This table gathers calculated density and formation energy for 18 crystals that contain hafnium. The calculations were done in VASP 6.6.1 with PBE. Note for the mean atomic mass: it comes from the formula alone, not from the calculations.

```
crystal             density (g/cm³)  mean atomic mass (u)  formation energy (eV/atom)
ZrHfMo4 (F-43m)                9.93                 108.9                     -0.1555
HfW2MoN4 (P-3m1)              13.71                  87.3                     -0.5303
Zr4HfP3C2 (R-3m)               6.79                  66.0                     -1.1417
Hf8Al2C3N3 (P-3m1)            11.44                  97.5                     -1.1763
Zr3Hf2S10 (I4/mmm)             5.19                  63.4                     -1.2503
Zr3HfS8 (R-3m)                 4.82                  59.1                     -1.2580
Hf2NbN3 (Immm)                11.95                  82.0                     -1.5303
HfSn3O8 (R-3m)                 5.89                  55.2                     -1.8636
HfNbGe2O6 (P4/mmm)             6.38                  51.3                     -1.9637
Ba2HfPbO6 (P4/mmm)             8.06                  75.6                     -2.5162
HfWO5 (Pmm2)                   7.26                  63.2                     -2.5803
HfZnO3 (C2/m)                  7.60                  58.4                     -2.6508
HfTi2GeO8 (P2/m)               6.00                  39.6                     -2.7810
ZrHfNb2O8 (P422)               7.23                  48.6                     -2.9066
La2HfPbO6 (R-3)                7.62                  76.0                     -2.9573
LaHf2AgO6 (P4/mmm)             8.43                  70.0                     -2.9775
Ba3HfTi2O9 (Pmm2)              6.59                  55.3                     -3.1845
Zr3HfO8 (Immm)                 6.18                  48.3                     -3.4468
```

The mean atomic mass and the density mostly rise together here. The tendency does not hold everywhere. Compare Zr3Hf2S10 and ZrHfNb2O8: the mean atomic mass is 63.4 u for Zr3Hf2S10 and 48.6 u for ZrHfNb2O8, while the density is 5.19 g/cm³ for Zr3Hf2S10 and 7.23 g/cm³ for ZrHfNb2O8, so the density of Zr3Hf2S10 is lower.

Although the atoms of Zr3Hf2S10 are heavier, it is the less dense of the two because they take up more room, with a volume per atom of 20.285 Å³ against 11.167 Å³ for ZrHfNb2O8. Density is the mean atomic mass divided by the volume per atom, so the extra room outweighs the extra mass. HfW2MoN4 has the highest density here, 13.71 g/cm³, while Zr3HfS8 has the lowest density, 4.82 g/cm³.

It is worth keeping in mind that such calculations cannot tell us whether each of these crystals can be made, and a few exist only on paper.